Listed below are 16 crystals that contain molybdenum with their transverse speed of sound, longitudinal speed of sound and bulk modulus, all calculated with PBE using the unnamed plane-wave code.

```
crystal    structure  transverse speed of sound (km/s)  longitudinal speed of sound (km/s)  bulk modulus (GPa)
MoPb2         P6_222                             1.735                               3.332               88.26
CsScWMoO8       P3m1                             1.980                               3.342               22.84
MoTe2           Pa-3                             2.308                               4.243               82.24
WMo2Sn6         C222                             2.635                               4.657              125.36
TiNbMo2      Heusler                             2.205                               5.410              192.54
WMo             Cmme                             3.038                               5.624              281.17
WMo        CsCl type                             3.033                               5.625              282.14
NbWMo2       Heusler                             3.048                               5.771              248.89
MoSiAs        P4/nmm                             3.458                               6.200              159.18
WMoSi2Ge2       Cmmm                             4.183                               6.622              188.28
TiMn2Mo      Heusler                             3.684                               6.843              229.88
ReMoO6          P4mm                             4.021                               7.262              177.91
W3MoO12        Im-3m                             4.449                               7.925              226.92
WMo2O9          Cmmm                             4.733                               8.067              166.19
NbMo3C2N2       P3m1                             5.069                               8.534              329.64
TiMoN2      P6_3/mmc                             5.357                               8.984              305.64
```

The transverse speed of sound ranges from 1.735 km/s for MoPb2 to 5.357 km/s for TiMoN2. A higher longitudinal speed of sound mostly goes with a higher transverse speed of sound in this table. The tendency does not hold for TiNbMo2 and MoTe2. Although TiNbMo2 has a higher longitudinal speed of sound, 5.410 km/s against 4.243 km/s, its transverse speed of sound of 2.205 km/s is lower than the 2.308 km/s of MoTe2. A calculated result does not prove that a crystal can be made. Some of the crystals in this set exist only on paper.